A table of distance to the site's neighbours and change in volume per atom for point defects in crystals that contain zirconium

Below are the distance to the site's neighbours and change in volume per atom of 13 point defects in crystals that contain zirconium, obtained from PET-OMat-S calculations in UPET.

```
crystal    crystal structure                      defect  mean distance to neighbours (Å)  change in volume (%)
ZrSiO4                I4_1/a                     12.5% N                             1.75                  1.54
ZrHfSi2O8              I-4m2                      25% Ga                             1.83                  3.14
ZrCdSeC                 P3m1  Ta-doped, cell of 36 atoms                             1.88                 −0.85
ZrTi3O8                   Pm  Hf-doped, cell of 24 atoms                             2.02                  2.59
ZrO2                  Pca2_1                      25% Nb                             2.15                 −1.27
ZrTiN2                  R-3m                       25% W                             2.18                 −2.29
ZrHfCrN3                P3m1  Mo-doped, cell of 36 atoms                             2.22                  1.04
Zr2Hf5N7                R-3m                     4.76% C                             2.26                  0.39
ZrTiO4                  P2_1  Bi-doped, cell of 24 atoms                             2.30                  7.39
Zr2Hf3N5                R-3m                    6.67% Cl                             2.59                  3.72
ZrTi3Si4                  Pm                     16.7% V                             2.66                 −1.36
NaZrAl4                   Pm  Hg-doped, cell of 24 atoms                             3.10                  1.28
Zr2InC              P6_3/mmc  Sn-doped, cell of 32 atoms                             3.27                 −0.19
```

Across the table, the change in volume per atom varies without evident dependence on the distance to the site's neighbours. Averaged over the 5 crystals that contain oxygen, the change in volume per atom is 2.68 %, against 0.22 % for the rest.